Films that contain gallium and their calculated net spin moment per atom and mean nearest-neighbour distance

Listed below are the calculated net spin moment per atom and mean nearest-neighbour distance of 14 films that contain gallium. The calculations were done with PBEsol in GPAW 26.7.0.

```
crystal,crystal structure,film,net moment per atom (μB),mean nearest-neighbour distance (Å)
V2Ga4Pb(100),–,"9 Å, Pb at the surface",0.026,2.594
ZnAlGa2Co4(110),–,"8 Å, Zn at the surface",0.096,2.422
Zr5Ti3Ga2(100),–,"8 Å, Ga at the surface",0.106,2.843
V2AlGa4(100),–,"9 Å, Al at the surface",0.136,2.585
CeGa2Pd2(100),P4/nmm,8.4 Å,0.142,2.598
Ga3Fe(001),P4_2/mnm,6.5 Å,0.250,2.381
Ga6Co4Cu5(110),–,"10 Å, Co at the surface",0.428,2.363
Mn2Ga5(100),P4/mbm,8.7 Å,0.672,2.548
Ga2Fe5Ge3(10-10),–,"7 Å, Ga at the surface",0.681,2.374
Mn2AlGaGe2(001),–,"12 Å, Ga at the surface",0.734,2.568
TiMnGa2(110),Pmmm,4.4 Å,0.743,2.636
Ga2Fe3Ru3(110),–,"8 Å, Ru at the surface",0.881,2.490
MnGaCo2(110),Heusler,6.0 Å,1.123,2.395
MnGa(110),P4/mmm,3.8 Å,1.613,2.611
```

In this table, the mean nearest-neighbour distance and the net spin moment per atom show no clear relation to each other. The mean nearest-neighbour distance hardly distinguishes CeGa2Pd2(100) (2.598 Å) from MnGa(110) (2.611 Å), but the net spin moment per atom does: 0.142 μB against 1.613 μB.